## Band gap, effective electron mass and volume per atom computed for crystals of 5 elements

Listed below are 9 crystals of 5 elements with their band gap, effective electron mass and volume per atom, as calculated with r2SCAN in VASP. Unlike the other columns, the mean atomic mass was derived from the formula rather than calculated.

| crystal | band gap (eV) | mean atomic mass (u) | electron mass (mₑ) | volume per atom (Å³) |
|---|---|---|---|---|
| LuYScAlO6 (R3) | 4.9 | 43.2 | 2.111 | 12.0 |
| ZrSi4Sn3S2O14 (Pm) | 1.9 | 35.3 | 0.414 | 12.7 |
| Ba2Sr2ZrHf3O12 (P-1) | 4.2 | 63.4 | 0.571 | 14.1 |
| BaAg2GeSe2S2 (Fmm2) | 0.7 | 81.0 | 0.194 | 25.3 |
| Ba4Y2ScSbSe10 (Cm) | 1.4 | 93.5 | 0.504 | 30.3 |
| Mg2Zn2Cd4Te5Se3 (Pm) | 1.2 | 94.0 | 0.127 | 30.5 |
| Ca2Pb2BiSbS (I4mm) | 0.9 | 122.5 | 0.257 | 32.4 |
| Cd4Hg2Te4SeS (C2) | 0.5 | 122.7 | 0.050 | 32.6 |
| Cs2AgBiI4Br2 (I4/mmm) | 1.2 | 125.0 | 0.243 | 41.9 |

The crystals with the larger band gap generally also had the larger effective electron mass. The tendency did not hold for Mg2Zn2Cd4Te5Se3 and Ca2Pb2BiSbS. With a larger band gap (1.2 eV against 0.9 eV), Mg2Zn2Cd4Te5Se3 nevertheless had the smaller effective electron mass of the two (0.127 mₑ against 0.257 mₑ). The 3 crystals that contain oxygen had a mean band gap of 3.7 eV, the others a mean of 1.0 eV.